### Computed minimum direct gaps: crystals of space group P3m1

The table lists minimum direct gaps for 11 crystals of space group P3m1, calculated with r2SCAN in VASP. Structures were relaxed beforehand with PBEsol. The mean atomic mass is taken from the formula rather than computed.

\begin{tabular}{lrr}
\hline
crystal & mean atomic mass (u) & minimum direct gap (eV) \\
\hline
Hf2SiGeO8 & 49 & 4.4 \\
CdPbSe2 & 119 & 2.0 \\
SiGeSn2O8 & 39 & 2.4 \\
LaScS3 & 56 & 2.3 \\
ScAuSe2 & 100 & 0.2 \\
TiSi3O8 & 22 & 4.9 \\
ZnHgSe2 & 106 & 0.3 \\
CdPbTe2 & 144 & 1.7 \\
ScBiO3 & 60 & 1.8 \\
Al2GaIn3N6 & 46 & 0.6 \\
Sc3Al2InN6 & 32 & 2.5 \\
\hline
\end{tabular}

A larger minimum direct gap mostly goes with a lower mean atomic mass. An exception: CdPbSe2 has the larger minimum direct gap (2.0 eV against 0.6 eV for Al2GaIn3N6) but a higher mean atomic mass (119 u against 46 u). Averaged over the 3 crystals that contain silicon, the minimum direct gap is 3.9 eV. For the rest it is 1.4 eV. With 4.9 eV, TiSi3O8 tops the table in minimum direct gap. At the bottom is ScAuSe2, with 0.2 eV.